This table collects calculated lattice parameter a and band gap for 8 crystals of space group P-43m, obtained with vdW-DF-C09 in SIESTA 5.4.2.

| crystal | a (Å) | band gap (eV) |
|---|---|---|
| Ga3AlAs4 | 5.7186 | 0.66 |
| Al3BP4 | 5.2810 | 1.00 |
| Ge5C3 | 4.9029 | 0.00 |
| NaAg3I4 | 6.6284 | 1.92 |
| Al3InAs4 | 5.8075 | 1.39 |
| AlB3P4 | 4.8296 | 0.96 |
| Sn5C3 | 5.4897 | 0.00 |
| Sr4Cl7F | 6.8180 | 5.01 |

- The band gap generally follows the lattice parameter a: a larger lattice parameter a mostly comes with a larger band gap.
- Against this tendency, Sn5C3 combines a larger lattice parameter a than AlB3P4 (5.4897 Å against 4.8296 Å) with a band gap that is smaller (0.00 eV against 0.96 eV).
- Of all entries, Sr4Cl7F has the largest lattice parameter a, 6.8180 Å, and AlB3P4 the smallest, 4.8296 Å.